# Calculated mean nearest-neighbour distance and band gap for crystals of space group Pmm2 that contain selenium

The table below lists mean nearest-neighbour distance and band gap for 10 crystals of space group Pmm2 that contain selenium, calculated with PBE in VASP 6.6.1. Unlike the other columns, the mean atomic mass was not calculated but derived from the formula.

```
crystal       mean nearest-neighbour distance (Å)  mean atomic mass (u)  band gap (eV)
Pb4Te2SeS                                   3.087                149.38           0.46
HfTiPb2Se6                                  2.576                111.46           0.21
Cd8Te3Se3S2                                 2.723                 98.94           0.00
TaVSe5                                      2.343                 89.54           0.22
Sn2SeS                                      2.855                 87.11           0.00
Zn3CdTeSe3                                  2.548                 84.13           0.70
Zn3CdTeSe2S                                 2.467                 78.27           0.76
Zn8Te3Se3S2                                 2.521                 75.43           0.00
Zn2Be2TeSe3                                 2.350                 64.16           1.50
Ti2ZnCdSe2C2                                2.165                 56.94           0.00
```

The values of the band gap and of the mean nearest-neighbour distance appear unrelated in this table.

Calculations of this kind do not show whether all of these crystals can be made, and some of them exist only on paper.